The table below gives the electron affinity, minimum direct gap and ionisation energy of 20 films with (010) faces, as calculated with HSE06@PBE in GPAW. The calculations were done on structures that had previously been relaxed with PBEsol.

| crystal | crystal structure | film | electron affinity (eV) | minimum direct gap (eV) | ionisation energy (eV) |
|---|---|---|---|---|---|
| Si2Ge3Sn(010) | Imm2 | 12.1 Å, H-capped | 3.31 | 1.17 | 4.47 |
| Pb2Bi2Te5(010) | Cm | 6.3 Å | 3.46 | 1.43 | 4.88 |
| CsRbSiI5Br(010) | Imm2 | 7.9 Å | 4.74 | 1.49 | 6.23 |
| GaInAsP(010) | Pm | 10.2 Å | 3.87 | 1.57 | 5.44 |
| RbTlTe(010) | Pnma | 7.7 Å | 2.59 | 1.60 | 4.18 |
| InTlI2(010) | – | 12 Å, Tl at the surface | 2.64 | 1.97 | 4.39 |
| MgSnO2(010) | P2_1/m | 3.5 Å | 2.68 | 2.82 | 5.51 |
| GeSnO4(010) | Cmmm | 6.6 Å | 6.19 | 2.88 | 9.04 |
| ZnGeN2(010) | P2_1/c | 9.6 Å | 3.92 | 2.91 | 6.82 |
| Ga2S3(010) | Cc | 6.4 Å | 3.67 | 3.14 | 6.76 |
| NaLiS2(010) | C2/m | 4.6 Å | 2.92 | 3.22 | 5.89 |
| Zn2CdHgS4(010) | Cm | 3.9 Å | 3.45 | 3.45 | 6.90 |
| Zr3Si3N6Cl2F4(010) | – | 7 Å, Cl at the surface | 2.47 | 4.26 | 6.74 |
| NaHO(010) | P2_1/m | 8.4 Å | 1.34 | 4.34 | 5.65 |
| TaAlO4(010) | C2/c | 5.0 Å | 3.15 | 5.10 | 7.99 |
| LiLa2TaO6(010) | P2_1/c | 11.5 Å | 1.54 | 5.26 | 6.70 |
| KCSN(010) | Pbcm | 13.1 Å | 1.35 | 5.38 | 6.64 |
| CsCNO(010) | Pnma | 9.6 Å | 0.89 | 5.68 | 6.50 |
| SrCl2(010) | Pnnm | 10.0 Å | 2.12 | 6.42 | 8.54 |
| YTaO4(010) | P2/c | 5.4 Å | 2.26 | 6.64 | 8.90 |

The electron affinity and the minimum direct gap broadly run in opposite directions: the crystals with a larger electron affinity mostly have a smaller minimum direct gap. An exception is seen with GeSnO4(010) and Si2Ge3Sn(010): GeSnO4(010) has the larger electron affinity (6.19 eV against 3.31 eV), yet its minimum direct gap (2.88 eV) is larger than that of Si2Ge3Sn(010) (1.17 eV).

A further exception is found for Zn2CdHgS4(010) and RbTlTe(010): Zn2CdHgS4(010) has the larger electron affinity (3.45 eV against 2.59 eV), yet its minimum direct gap is larger than that of RbTlTe(010) (3.45 eV against 1.60 eV). The mean minimum direct gap is 5.67 eV among the 3 crystals that contain tantalum and 3.16 eV among the others.